# Table of band gap, ionisation energy and electron affinity, films with (100) faces that contain oxygen

The following table contains the band gap, ionisation energy and electron affinity of 8 films with (100) faces that contain oxygen. All values are calculated, using PBE+U in SIESTA 5.4.2. All calculations start from geometries relaxed with PBE.

```
crystal         crystal structure    film  band gap (eV)  ionisation energy (eV)  electron affinity (eV)
ZrTiO4(100)                Pmn2_1   3.9 Å            4.3                   7.266                    3.01
HfTiO4(100)                 I-4m2   7.8 Å            3.4                   6.635                    3.26
Sr2HfTiO6(100)               I4/m   8.5 Å            3.1                   5.728                    2.58
Mg2Ti3O8(100)                C2/m   4.9 Å            3.2                   5.228                    1.99
SrTiO3(100)                I4/mcm  11.1 Å            2.8                   5.905                    3.08
MgTiO3(100)                  C2/m  19.0 Å            3.6                   7.316                    3.71
MgCoO2(100)                Pmn2_1   4.9 Å            0.8                   3.986                    3.22
NaCuO2(100)                  C2/m   8.6 Å            0.7                   5.723                    5.06
```

No clear relation between the band gap and the electron affinity is apparent in this table. Of the crystals in the table, NaCuO2(100) has the largest electron affinity (5.06 eV) and Mg2Ti3O8(100) the smallest (1.99 eV).